The formation energy and volume per atom shown here were calculated for 7 crystals that contain silver with GPAW at the PBEsol level.

\begin{tabular}{lrrr}
\hline
crystal & structure & formation energy (eV/atom) & volume per atom (Å³) \\
\hline
K2AgI3 & P-3m1 & -1.1594 & 36.25 \\
AgF & rock salt & -0.8197 & 14.61 \\
BaIn2AgPd & I4mm & -0.4240 & 24.94 \\
InAg3 & Cu3Au type & -0.0666 & 17.67 \\
Cu2AgAu & P4/mmm & -0.0019 & 14.25 \\
AgTe3 & Im-3m & 0.0013 & 27.07 \\
AlAg2Sn & P-6m2 & 0.0453 & 20.34 \\
\hline
\end{tabular}

AlAg2Sn and K2AgI3 mark the two ends of the range in formation energy, with 0.0453 eV/atom and −1.1594 eV/atom. Across these crystals, the volume per atom varies without a clear dependence on the formation energy.